Listed below are the formation energy and volume per atom of 9 crystals that contain silver, as calculated in UPET 0.3.1 with PET-OMat-S. Unlike the other columns, the mean atomic mass is not calculated but is determined by the formula alone.

| crystal | structure | mean atomic mass (u) | formation energy (eV/atom) | volume per atom (Å³) |
|---|---|---|---|---|
| NiCu4Ag2Pt | P4/mmm | 90.5 | 0.04 | 13.584 |
| CoAgGe2 | Pmc2_1 | 78.0 | 0.00 | 15.995 |
| Ti3Ag | Pm-3n | 62.9 | 0.00 | 16.954 |
| InCu3AgBi | P-6m2 | 103.7 | 0.26 | 18.501 |
| Ga8AgPt | C222 | 86.1 | −0.13 | 18.912 |
| CuAg2AuSn2 | P-3m1 | 118.9 | 0.08 | 19.588 |
| Ag3Au3Sn2 | Pm | 144.0 | −0.07 | 19.638 |
| TbGaAg2 | Heusler | 111.1 | −0.32 | 20.045 |
| Cd6AgAu | R-3m | 122.4 | −0.02 | 20.605 |

- On the whole, the mean atomic mass is higher where the volume per atom is larger.
- The tendency does not hold for Ti3Ag and NiCu4Ag2Pt. The volume per atom is 16.954 Å³ for Ti3Ag and 13.584 Å³ for NiCu4Ag2Pt, but the mean atomic mass of Ti3Ag, 62.9 u, is lower than the 90.5 u of NiCu4Ag2Pt.
- The volume per atom ranges from 13.584 Å³ for NiCu4Ag2Pt to 20.605 Å³ for Cd6AgAu.